Calculated values of band gap and effective hole mass for 18 crystals of three elements follow. Method: rSCAN. Program: GPAW.

| crystal | structure | band gap (eV) | hole mass (mₑ) |
|---|---|---|---|
| LuTaO4 | P-4m2 | 2.546 | 1.45 |
| Na2GeS3 | Cmc2_1 | 2.849 | 1.35 |
| Na4Br3Cl | Pm-3m | 5.123 | 1.10 |
| KNbS3 | R3m | 0.729 | 0.66 |
| Cd4H5F3 | P-43m | 1.284 | 0.48 |
| ScAlN2 | P-6m2 | 2.223 | 0.40 |
| MgZn2Se3 | P3m1 | 2.095 | 0.35 |
| Ga2CS | P3m1 | 1.519 | 0.34 |
| HfRhP | half-Heusler | 1.211 | 0.29 |
| ZnCdTe2 | P3m1 | 1.214 | 0.26 |
| AlGa3P4 | Amm2 | 1.890 | 0.25 |
| ZnGa2Te4 | I-4 | 1.468 | 0.25 |
| GaBP2 | P-4m2 | 0.642 | 0.24 |
| Zn3Te2Se | P3m1 | 1.096 | 0.24 |
| B2SbAs | R3m | 0.867 | 0.21 |
| B3Sb2As | P3m1 | 0.868 | 0.21 |
| AlGa2As3 | I-4m2 | 1.353 | 0.17 |
| HgZnTe2 | P3m1 | 0.452 | 0.12 |

HgZnTe2 sits at the bottom in band gap with 0.452 eV. Na4Br3Cl sits at the top with 5.123 eV. A larger band gap mostly goes with a larger effective hole mass in this table.

AlGa3P4 runs against this: its band gap is larger than that of KNbS3 (1.890 eV against 0.729 eV), yet its effective hole mass is smaller (0.25 mₑ against 0.66 mₑ). Of the listed crystals, 3 contain boron. Their mean band gap is 0.792 eV, against 1.803 eV for the remainder.